## Crystals of space group R-3m that contain bromine, density, band gap and volume per atom

For 9 crystals of space group R-3m that contain bromine I computed the density, band gap and volume per atom using PBEsol as implemented in SIESTA 5.4.2. The values are collected below. Unlike the other columns, the mean atomic mass needs no calculation, since the formula fixes it.

| crystal | mean atomic mass (u) | density (g/cm³) | band gap (eV) | volume per atom (Å³) |
|---|---|---|---|---|
| Li4BrCl3 | 27 | 2.552 | 5.136 | 17.406 |
| Zr2HfWBr12 | 94 | 4.507 | 0.000 | 34.622 |
| Ba2PBr | 96 | 4.448 | 1.381 | 35.978 |
| Cu2BrCl | 61 | 5.862 | 0.570 | 17.170 |
| NaAuBr2 | 95 | 6.420 | 0.858 | 24.557 |
| Li4BrN | 20 | 2.442 | 1.778 | 13.792 |
| Ag2BrCl | 83 | 6.336 | 0.813 | 21.694 |
| NaCuBr2 | 62 | 4.667 | 1.440 | 21.915 |
| Ca2PBr | 48 | 3.021 | 1.528 | 26.247 |

On the whole, the band gap is smaller where the density is higher. NaAuBr2 does not fit this: its density is higher than that of Zr2HfWBr12 (6.420 g/cm³ against 4.507 g/cm³), yet its band gap is larger (0.858 eV against 0.000 eV). Li4BrCl3 has the largest band gap in the table, 5.136 eV, and Zr2HfWBr12 the smallest, 0.000 eV.